The table below lists the mean nearest-neighbour distance and minimum optical phonon frequency of 8 crystals that contain tellurium, all calculated with optB88-vdW in CP2K.

| crystal | structure | mean nearest-neighbour distance (Å) | min. optical phonon at Γ (cm⁻¹) |
|---|---|---|---|
| ZrWTe2S2 | P-6m2 | 2.719 | 21.80 |
| MoTe2 | P6_3/mmc | 2.771 | 17.53 |
| CdTe | wurtzite | 2.880 | 26.74 |
| Ga2TeSe2 | R3m | 2.679 | -59.95 |
| WTe2 | R3m | 2.762 | 116.86 |
| WTeS | P3m1 | 2.551 | 104.63 |
| NbWTe2Se2 | P3m1 | 2.668 | 15.83 |
| W3Te5Se | Cm | 2.681 | 41.59 |

The table spans mean nearest-neighbour distance values from 2.551 Å for WTeS up to 2.880 Å for CdTe. Knowing the mean nearest-neighbour distance of a crystal in this set tells you little about its minimum optical phonon frequency. Despite nearly matching mean nearest-neighbour distance (2.679 Å for Ga2TeSe2, 2.681 Å for W3Te5Se), the two differ clearly in minimum optical phonon frequency, with -59.95 cm⁻¹ and 41.59 cm⁻¹.

A quick reading guide for the phonon table: frequencies listed as negative are imaginary, and any imaginary frequency shows that the structure is unstable in this form.